## A comparison of work function, mean nearest-neighbour distance and surface energy in films with (100) faces

For this report, 10 films with (100) faces were studied. Their work function, mean nearest-neighbour distance and surface energy, as calculated with PBEsol in GPAW, are shown in the table.

| crystal | crystal structure | film | work function (eV) | mean nearest-neighbour distance (Å) | surface energy (J/m²) |
|---|---|---|---|---|---|
| Mn2AlB2(100) | Cmmm | 4.3 Å | 4.6 | 1.9991 | 3.5 |
| NiGe(100) | Pnma | 8.0 Å | 4.7 | 2.3495 | 2.0 |
| RuAs2(100) | Pnnm | 5.4 Å | 4.8 | 2.3553 | 2.3 |
| FeNi(100) | P4/nmm | 4.9 Å | 4.5 | 2.4039 | 2.9 |
| KCo2SbAs(100) | I4mm | 5.7 Å | 3.5 | 2.4987 | 1.1 |
| LaCu2Si2(100) | I4/mmm | 6.2 Å | 3.9 | 2.5137 | 1.6 |
| Si2Sn(100) | I4/mmm | 5.0 Å | 4.4 | 2.6065 | 0.6 |
| NbAs2(100) | C2/m | 8.1 Å | 4.6 | 2.6121 | 1.6 |
| TiAl3(100) | I4/mmm | 5.7 Å | 4.4 | 2.7067 | 2.0 |
| Ba3Ge2(100) | P4_32_12 | 12.5 Å | 2.5 | 3.0143 | 0.6 |

Crystals with a larger mean nearest-neighbour distance mostly have a lower surface energy, although this is a tendency and not a strict rule. TiAl3(100) departs from this tendency: its mean nearest-neighbour distance is larger than that of KCo2SbAs(100) (2.7067 Å against 2.4987 Å), yet its surface energy is higher (2.0 J/m² against 1.1 J/m²).